# Crystals of space group P6_3/mcm, elastic constant C13, elastic constant C44 and formation energy

We calculated elastic constant C13, elastic constant C44 and formation energy for 12 crystals of space group P6_3/mcm with MACE-MPA-0, running MACE. The values follow.

| crystal | C13 (GPa) | C44 (GPa) | formation energy (eV/atom) |
|---|---|---|---|
| Zr5Bi3Sb | 60.12 | 43.91 | −0.44 |
| Sc5NiSb3 | 33.81 | 33.10 | −0.79 |
| Hf3W2Si3 | 72.33 | 61.10 | −0.61 |
| Ba3P | 2.38 | 1.31 | −0.57 |
| Sr6GaN5 | 28.82 | 17.75 | −0.64 |
| Ti3W2Si3 | 74.01 | 73.96 | −0.59 |
| Zr5Bi3P | 61.78 | 69.74 | −0.66 |
| Nb5C6 | 185.60 | 115.70 | −0.14 |
| Sc5FeSb3 | 29.84 | 27.43 | −0.67 |
| Hf3Ta2Al3 | 83.17 | 60.96 | −0.32 |
| Ti3V2Ge3 | 63.36 | 58.57 | −0.61 |
| Li2CS3 | 15.49 | 16.89 | −0.55 |

A higher elastic constant C13 tends to go with a higher elastic constant C44, though not without exceptions. The tendency fails for Hf3Ta2Al3 and Zr5Bi3P: elastic constant C13 83.17 GPa against 61.78 GPa, elastic constant C44 60.96 GPa against 69.74 GPa. The crystal with the higher elastic constant C13, Hf3Ta2Al3, has the lower elastic constant C44. Of all entries, Nb5C6 has the highest elastic constant C44 (115.70 GPa) and Ba3P the lowest (1.31 GPa).